# Computed mean nearest-neighbour distance and effective hole mass for a set of crystals that contain selenium

Using PBE+D3(BJ) as implemented in VASP, we computed the mean nearest-neighbour distance and effective hole mass of 12 crystals that contain selenium, and the table shows them side by side. Mean atomic masses are fixed by the formula alone and are not outputs of the calculations.

| crystal | mean nearest-neighbour distance (Å) | hole mass (mₑ) | mean atomic mass (u) |
|---|---|---|---|
| MgSeO (R3) | 1.985 | 1.1 | 40 |
| Ga3InSe4 (P3m1) | 2.514 | 0.2 | 80 |
| Mo4TeSe6S (Pm) | 2.510 | 1.1 | 85 |
| In2SeS (P-1) | 2.600 | 0.3 | 85 |
| Hf3Se2S4 (P3m1) | 2.565 | 0.3 | 91 |
| W3MoSe5S3 (P3m1) | 2.472 | 1.1 | 95 |
| LaBiSe2Cl2 (P4mm) | 2.851 | 1.1 | 96 |
| HfSeS (Cm) | 2.573 | 0.4 | 97 |
| InBiSe3 (P2_1/m) | 2.775 | 0.3 | 112 |
| W3MoTe4Se4 (Pm) | 2.616 | 1.2 | 123 |
| Re3Te2Se2Br (P-1) | 2.572 | 0.5 | 131 |
| HgPbTeSe (P6_3mc) | 2.813 | 0.5 | 154 |

- Across the table, mean nearest-neighbour distances run from 1.985 Å for MgSeO to 2.851 Å for LaBiSe2Cl2.
- As a rule, though not without exceptions, the mean nearest-neighbour distance is larger where the mean atomic mass is higher.
- The rule does not hold for every pair. Re3Te2Se2Br has a higher mean atomic mass than LaBiSe2Cl2 (131 u against 96 u), yet a smaller mean nearest-neighbour distance (2.572 Å against 2.851 Å).